Maximum shift of a host atom and outward shift of the neighbours of copper vacancies

For 8 copper vacancies, this entry gives maximum shift of a host atom and outward shift of the neighbours as obtained from r2SCAN calculations in VASP.

```
crystal	crystal structure	defect	max. shift of a host atom (Å)	mean outward shift of neighbours (Å)
NaCuAs	P6_3/mmc	Cu vacancy, cell of 23 atoms	0.19	0.188
Hf2Cu	I4/mmm	Cu vacancy, cell of 26 atoms	0.11	0.017
LiCu3	I4/mmm	Cu vacancy (site 2 of 2), cell of 31 atoms	0.14	-0.007
NaCuSe	P4/nmm	Cu vacancy, cell of 23 atoms	0.15	-0.011
MgAl2Cu	Cmcm	Cu vacancy, cell of 31 atoms	0.11	-0.024
CuBiSeO	P4/nmm	Cu vacancy, cell of 31 atoms	0.06	-0.024
Cu	fcc	Cu vacancy, cell of 26 atoms	0.02	-0.024
Cu3SbS4	I-42m	Cu vacancy (site 1 of 2), cell of 31 atoms	0.07	-0.044
```

Between the Cu vacancy in Cu, at 0.02 Å, and the Cu vacancy in NaCuAs, at 0.19 Å, lie all other maximum shifts of a host atom of the table. Crystals with a larger maximum shift of a host atom tend to have a larger outward shift of the neighbours as well. The Cu vacancy in NaCuSe runs against this tendency: its maximum shift of a host atom of 0.15 Å is larger than that of the Cu vacancy in Hf2Cu (0.11 Å), yet its outward shift of the neighbours, −0.011 Å, is smaller than the 0.017 Å of the Cu vacancy in Hf2Cu.